Using r2SCAN in the unnamed code, we calculated the density of states near the Fermi level, distance to the site's neighbours and change in volume per atom of 8 rhodium-doped crystals, which the table below summarizes.

```
crystal,crystal structure,defect,DOS within 0.4 eV of the Fermi level (states/eV per atom),mean distance to neighbours (Å),change in volume (%)
Au5Sn,R32,"Rh-doped, cell of 24 atoms",0.366,2.8855,-2.1
Ti,hcp,"Rh-doped, cell of 36 atoms",1.176,2.8689,-1.0
WSi2,I4/mmm,"Rh-doped, cell of 48 atoms",0.249,2.6173,0.6
FeNi3,Cu3Au type,"Rh-doped, cell of 32 atoms",0.706,2.5158,0.9
TiIrO4,Cmmm,"Rh-doped, cell of 24 atoms",0.350,1.9896,-0.3
MoN,P6_3/mmc,"Rh-doped, cell of 32 atoms",0.406,2.3059,0.5
NiSi2,fluorite,"Rh-doped, cell of 48 atoms",0.232,2.5296,0.0
WN,WC type,"Rh-doped, cell of 36 atoms",0.430,2.3572,0.5
```

Rh-doped Ti has the highest density of states near the Fermi level in the table, and Rh-doped NiSi2 has the lowest density of states near the Fermi level. Ordering the crystals by density of states near the Fermi level does not produce a recognizable trend in the distance to the site's neighbours.